GPAW was used with PBEsol to calculate formation energies. The calculations cover 12 crystals that contain tantalum. The table below gives the results. Mean atomic masses are taken from the chemical formulas. They are not outputs of the calculations.

| crystal | structure | formation energy (eV/atom) | mean atomic mass (u) |
|---|---|---|---|
| Ta4Nb2C3N3 | P-62m | -0.83 | 82 |
| Zr2HfTaO8 | C222 | -3.24 | 56 |
| TaGe2Pb | Pmm2 | 0.65 | 133 |
| Ta5NbC6 | C2/m | -0.67 | 89 |
| TaNb3BiAsP2 | Pmm2 | -0.57 | 101 |
| Ta2Se5 | Cmmm | -0.36 | 108 |
| Zr2Ta | P3m1 | 0.13 | 121 |
| HfTiTa2Si4 | Pmmm | -0.43 | 88 |
| Ta2N3 | Pnma | -1.21 | 81 |
| TaNb4N5 | I4/m | -1.20 | 62 |
| Li2Ta | Cmmm | 0.45 | 65 |
| TaNb3O8 | C222 | -2.64 | 49 |

Of all crystals in the table, TaGe2Pb has the highest formation energy, with 0.65 eV/atom. Zr2HfTaO8 has the lowest, with -3.24 eV/atom. Sorting by formation energy gives a rough picture of the mean atomic mass. Crystals with a higher formation energy mostly also have a higher mean atomic mass. Compare Li2Ta with Ta5NbC6. The formation energy is 0.45 eV/atom for Li2Ta and -0.67 eV/atom for Ta5NbC6, so it is higher for Li2Ta. The mean atomic mass is 65 u for Li2Ta and 89 u for Ta5NbC6, which is lower for Li2Ta.